Computed minimum optical phonon frequency, formation energy and maximum zone-centre phonon frequency without LO shift of crystals of space group P-4m2

The table below lists the minimum optical phonon frequency, formation energy and maximum zone-centre phonon frequency without LO shift of 16 crystals of space group P-4m2, calculated with SevenNet-l3i5+D3(BJ) in SevenNet.

```
crystal,min. optical phonon at Γ (cm⁻¹),formation energy (eV/atom),"max. phonon at Γ, no LO shift (cm⁻¹)"
YNbO4,-193.37,-2.91,655
LuNbO4,-175.56,-2.99,670
ScNbO4,-160.40,-2.91,648
YTaO4,-149.99,-3.08,672
LuTaO4,-138.39,-3.17,696
ScTaO4,-137.24,-3.09,687
HfGeO4,-104.06,-2.42,740
NbAlO4,-81.25,-2.56,692
SiPbS4,-62.56,-0.24,533
Zr3HfS8,-34.73,-1.48,373
TiSiS4,36.29,-0.88,565
SiGeS4,37.86,-0.54,584
Hf2NiPtGe2,88.46,-0.87,245
Zr2NiPtGe2,99.77,-0.88,237
Ti2NiPtGe2,122.83,-0.81,291
InBN2,234.27,-0.08,845
```

If you compare the formation energy and the minimum optical phonon frequency column, you will see that a higher formation energy mostly goes with a higher minimum optical phonon frequency. Not every pair fits. Take SiPbS4 (formation energy -0.24 eV/atom, minimum optical phonon frequency -62.56 cm⁻¹) and Zr2NiPtGe2 (formation energy -0.88 eV/atom, minimum optical phonon frequency 99.77 cm⁻¹): SiPbS4 has the higher formation energy, yet its minimum optical phonon frequency is lower. Moving one element down its group does not shift the formation energy in a single direction, as the series Ti2NiPtGe2 -0.81 eV/atom, Zr2NiPtGe2 -0.88 eV/atom, Hf2NiPtGe2 -0.87 eV/atom shows.

A negative entry in this table is not a true negative frequency but an imaginary one. Its presence shows that the structure is not stable in this form.